What follows is a table of 9 films with (11-20) faces that contain phosphorus. The work function and mean nearest-neighbour distance given for each were calculated in VASP with PBE.

```
crystal,crystal structure,film,work function (eV),mean nearest-neighbour distance (Å)
B2SbP(11-20),P3m1,5.2 Å,5.4,1.9871
AlB2AsP2(11-20),P3m1,5.2 Å,5.3,2.0259
Co2PBr(11-20),P-6m2,6.5 Å,5.2,2.2169
CuSi2P3(11-20),P3m1,5.6 Å,5.1,2.2342
Cu2PBr(11-20),R3m,3.6 Å,5.0,2.2166
InBP2(11-20),P3m1,5.5 Å,4.9,2.0956
Mo3SbP2(11-20),–,"10 Å, Sb at the surface",4.6,2.4911
InSb2P3(11-20),P-6m2,9.3 Å,4.5,2.5068
Ta2AsP(11-20),P-6m2,5.0 Å,4.5,2.5491
```

The mean nearest-neighbour distance spans a range from 1.9871 Å for B2SbP(11-20) up to 2.5491 Å for Ta2AsP(11-20). As a broad tendency, the crystals with the larger mean nearest-neighbour distance are those with the smaller work function, but the tendency admits exceptions. Exceptions exist, and Co2PBr(11-20) and InBP2(11-20) provide one. Although Co2PBr(11-20) has the larger mean nearest-neighbour distance of the two, 2.2169 Å against 2.0956 Å, its work function of 5.2 eV is larger than that of InBP2(11-20), 4.9 eV.